Volume per atom and density of crystals of three elements from calculation

For 7 crystals of three elements, the following table gives the volume per atom and density. These values come from calculations with LDA, carried out in VASP 6.6.1. The mean atomic mass requires no calculation of the crystal at all, since it follows from the formula.

```
crystal  structure  mean atomic mass (u)  volume per atom (Å³)  density (g/cm³)
NaSbP2       Fd-3m                 51.67                 45.13              1.9
KLiF2       P4/mmm                 21.01                 14.06              2.5
Y4SeS3       Pm-3m                 66.35                 20.59              5.4
ScIn3N4         Cm                 55.68                 14.78              6.3
NiPdGe2     Pmn2_1                 77.59                 14.22              9.1
CoNi2Ru       C2/m                 69.35                 10.79             10.7
WSiSn         Cmcm                110.21                 16.11             11.4
```

On the whole, the mean atomic mass and the density rise together: where the mean atomic mass is higher, the density is mostly higher too, with some exceptions. A counterexample is provided by NaSbP2, whose mean atomic mass of 51.67 u is higher than the 21.01 u of KLiF2, while its density (1.9 g/cm³) is nevertheless lower than the 2.5 g/cm³ of KLiF2. Although the atoms of NaSbP2 are heavier than those of KLiF2, NaSbP2 has the lower density. What decides the matter is the volume per atom, which is 45.13 Å³ for NaSbP2 and 14.06 Å³ for KLiF2. Because density is the mean atomic mass divided by this volume, the roomier arrangement wins out. The two ends of the table in density are WSiSn, with 11.4 g/cm³, and NaSbP2, with 1.9 g/cm³, the former having the highest density and the latter the lowest density.